# Maximum atomic spin moment and maximum gap near the Fermi level computed for point defects in crystals that contain oxygen

We collect here the maximum atomic spin moment and maximum gap near the Fermi level of 12 point defects in crystals that contain oxygen. Each value was computed with HSE06 using the unnamed plane-wave code. The geometries used here come from an earlier relaxation with r2SCAN.

| crystal | crystal structure | defect | max. spin moment of an atom (μB) | max. gap near the Fermi level (eV) |
|---|---|---|---|---|
| In2Ge2O7 | Fd-3m | P-doped, cell of 44 atoms | 0.3 | 0.415 |
| K2NbSbO6 | Pmm2 | Sb vacancy, cell of 39 atoms | 0.8 | 1.105 |
| Mg6NiO8 | Fm-3m | Mg vacancy, cell of 29 atoms | 0.4 | 1.779 |
| BiFeO3 | R3c | Zn-doped, cell of 30 atoms | 4.1 | 2.389 |
| BiVO4 | I4_1/amd | 25% W | 0.4 | 2.759 |
| Sc2GaInO6 | R3 | Sc vacancy (site 1 of 2), cell of 39 atoms | 0.7 | 2.760 |
| Ni2SiO4 | spinel | Cr-doped, cell of 28 atoms | 1.8 | 2.820 |
| CoMoTeO6 | – | Mo vacancy, sheet, cell of 35 atoms | 2.7 | 2.964 |
| ZrO2 | Pca2_1 | 12.5% Ca | 0.5 | 3.539 |
| Al5HO8 | P6_3mc | Si-doped, cell of 28 atoms | 0.2 | 3.773 |
| LiNbO3 | R3c | Ni-doped, cell of 40 atoms | 1.7 | 3.915 |
| Mg2SiO4 | Cmc2_1 | Ga-doped, cell of 42 atoms | 0.2 | 5.891 |

Within this table, the maximum gap near the Fermi level and the maximum atomic spin moment show no evident correlation.